We calculated the mean nearest-neighbour distance and formation energy of 14 crystals of space group Amm2 with PBEsol in VASP 6.6.1. The table collects the results.

```
crystal       mean nearest-neighbour distance (Å)  formation energy (eV/atom)
Hf2SnPbO6                                  2.1281                       -2.65
ZrHfGe2O8                                  1.9438                       -2.45
Li2NbBiO6                                  1.9258                       -1.75
YScAlN3                                    2.1284                       -1.51
LiGaS2                                     2.3298                       -0.95
TiNbAl3PtRu4                               2.5537                       -0.69
AlGa7Pt4                                   2.5520                       -0.62
Al2CoNi4Si3                                2.3943                       -0.57
AlGa3AsP3                                  2.3667                       -0.42
TiPtSi4                                    2.5660                       -0.33
Fe2Ni3IrB6                                 1.9624                       -0.32
Zn3Ga2Au3                                  2.6382                       -0.13
Ni2Ir4Ge3                                  2.4820                       -0.12
In3Cu2Sn                                   2.8107                        0.06
```

The mean nearest-neighbour distance is largest for In3Cu2Sn (2.8107 Å) and smallest for Li2NbBiO6 (1.9258 Å). A higher formation energy mostly goes with a larger mean nearest-neighbour distance. Fe2Ni3IrB6 runs against this tendency: its formation energy is higher than that of TiNbAl3PtRu4 (-0.32 eV/atom vs. -0.69 eV/atom), but its mean nearest-neighbour distance is smaller (1.9624 Å vs. 2.5537 Å).